# Point defects in crystals that contain sulfur: change in volume per atom, distance to the site's neighbours and maximum gap near the Fermi level

Set out below are the change in volume per atom, distance to the site's neighbours and maximum gap near the Fermi level of 6 point defects in crystals that contain sulfur. Every value was calculated with the unnamed plane-wave code, using r2SCAN+D3(BJ).

| crystal | crystal structure | defect | change in volume (%) | mean distance to neighbours (Å) | max. gap near the Fermi level (eV) |
|---|---|---|---|---|---|
| WS2 | P6_3/mmc | Se-doped, cell of 24 atoms | 0.94 | 2.522 | 1.1 |
| CuInS2 | I-42d | Li-doped, cell of 32 atoms | 0.68 | 2.374 | 0.6 |
| CdCu2SiS4 | Pmn2_1 | Ge-doped, cell of 32 atoms | 0.88 | 2.231 | 1.3 |
| ZnS | wurtzite | 25% Te | 10.69 | 2.554 | 0.8 |
| Zn3CdS4 | P3m1 | Sb-doped, cell of 32 atoms | 0.99 | 2.676 | 1.4 |
| BeAg2SiS4 | I-4 | Sn-doped, cell of 40 atoms | 2.08 | 2.396 | 2.2 |

The distance to the site's neighbours is largest for Sb-doped Zn3CdS4, with 2.676 Å, and smallest for Ge-doped CdCu2SiS4, with 2.231 Å. The change in volume per atom and the distance to the site's neighbours broadly rise together: where the one is larger, the other is usually larger as well. Compare Ge-doped CdCu2SiS4 with Li-doped CuInS2. With 0.88 % against 0.68 %, Ge-doped CdCu2SiS4 has a larger change in volume per atom, yet its distance to the site's neighbours of 2.231 Å is smaller than the 2.374 Å of Li-doped CuInS2.